Calculated outward shift of the neighbours, defect formation energy, maximum shift of a host atom and density of states near the Fermi level of point defects in crystals that contain ruthenium

The table below lists the outward shift of the neighbours, defect formation energy, maximum shift of a host atom and density of states near the Fermi level of 7 point defects in crystals that contain ruthenium. All values were calculated with PBE in VASP.

```
crystal    crystal structure                                     defect  mean outward shift of neighbours (Å)  defect formation energy (eV)  max. shift of a host atom (Å)  DOS within 0.4 eV of the Fermi level (states/eV per atom)
IrRu                    R-3m               Ir vacancy, cell of 31 atoms                                 −0.02                         2.596                            0.0                                                      1.039
LaRu2Si2              I4/mmm        Si-on-Ru antisite, cell of 25 atoms                                  0.10                         1.907                            0.1                                                      0.573
TaRu3             Cu3Au type        Ta-on-Ru antisite, cell of 32 atoms                                  0.05                         1.017                            0.1                                                      1.079
AlRhRu                  I4mm               Ru vacancy, cell of 26 atoms                                  0.00                         0.665                            0.2                                                      1.096
TiRuO4               P-42_1m               Ru vacancy, cell of 23 atoms                                  0.14                         3.969                            0.2                                                      0.523
RbLaRu2O6             P4/mmm  O vacancy (site 3 of 3), cell of 29 atoms                                 −0.05                         3.709                            0.3                                                      0.633
AlCuRu                  Fmmm        Ru-on-Al antisite, cell of 24 atoms                                  0.09                         1.020                            0.7                                                      0.789
```

- In most cases, a higher defect formation energy goes together with a lower density of states near the Fermi level.
- Compare the Ir vacancy in IrRu and the Si-on-Ru antisite in LaRu2Si2: the defect formation energy is higher for the Ir vacancy in IrRu (2.596 eV as opposed to 1.907 eV), yet the density of states near the Fermi level of the Ir vacancy in IrRu is higher, at 1.039 states/eV per atom against 0.573 states/eV per atom.
- The defect formation energy of the Ta-on-Ru antisite in TaRu3 (1.017 eV) is close to that of the Ru-on-Al antisite in AlCuRu (1.020 eV), but the density of states near the Fermi level is clearly different, at 1.079 states/eV per atom against 0.789 states/eV per atom.

Defect energies are for neutral defects, with atoms exchanged with the pure elements.